## Crystals of space group I222: calculated lattice parameter c and lattice parameter b

For 11 crystals of space group I222, the lattice parameter c and lattice parameter b given below were obtained from PET-MAD-S 1.6 calculations performed in UPET 0.3.1.

| crystal | c (Å) | b (Å) |
|---|---|---|
| GaInS2 | 7.696 | 7.656 |
| SrAu2SiS4 | 7.960 | 7.540 |
| GaInSe2 | 7.992 | 7.943 |
| BaTiAg2Se4 | 8.405 | 7.523 |
| BaAg2SnSe4 | 8.438 | 7.577 |
| GaInTe2 | 8.452 | 8.368 |
| Au2SiPbS4 | 8.575 | 7.274 |
| CaAu2SiS4 | 8.729 | 6.929 |
| Na4TaSbAs4 | 11.622 | 7.078 |
| Na4NbSbAs4 | 11.679 | 6.997 |
| Na4VSbAs4 | 11.878 | 6.913 |

In most cases, the lattice parameter b is smaller where the lattice parameter c is larger. GaInTe2 and SrAu2SiS4 depart from this tendency. GaInTe2 has the larger lattice parameter c (8.452 Å against 7.960 Å), yet its lattice parameter b (8.368 Å) is larger than that of SrAu2SiS4 (7.540 Å). Not all of these crystals are necessarily accessible. Calculations of this kind do not decide the question, and some crystals exist only on paper.